Below you will find 15 crystals of space group P4/mmm. Their elastic constant C33, Poisson's ratio and minimum optical phonon frequency were computed with PET-OMAD-S in UPET.

| crystal | C33 (GPa) | Poisson's ratio | min. optical phonon at Γ (cm⁻¹) |
|---|---|---|---|
| Zr4AgAu | 121.9 | 0.38 | 58.53 |
| Ta2NbRu3 | 305.4 | 0.37 | 66.44 |
| ZnNiAu2 | 188.4 | 0.36 | 76.46 |
| Al3Cu2Ir | 202.1 | 0.35 | 104.11 |
| ZnPt | 230.6 | 0.34 | 157.16 |
| NbW3 | 391.9 | 0.33 | 144.19 |
| BeHgS2 | 148.9 | 0.32 | −340.67 |
| LuYIn6 | 90.3 | 0.32 | 65.32 |
| Nb2SiC | 424.6 | 0.31 | −131.52 |
| MgHgS2 | 125.3 | 0.31 | 66.32 |
| NaSc2CuTe4 | 136.2 | 0.30 | −63.22 |
| NbAlRh2 | 304.2 | 0.29 | 127.63 |
| LiZnH2 | 68.5 | 0.29 | −35.23 |
| Ti2Al5W | 177.4 | 0.27 | 124.43 |
| Al2CoRu | 316.4 | 0.25 | 179.34 |

The highest Poisson's ratio in the table belongs to Zr4AgAu (0.38). The lowest Poisson's ratio belongs to Al2CoRu (0.25). Knowing the minimum optical phonon frequency of one of these crystals tells you little about its Poisson's ratio. Crystals that contain aluminium (4 of them) have a mean Poisson's ratio of 0.29, whereas the other crystals average 0.33.

Phonon frequencies below zero in this table are imaginary frequencies written with a minus sign. Any such frequency means the structure cannot be stable in this form.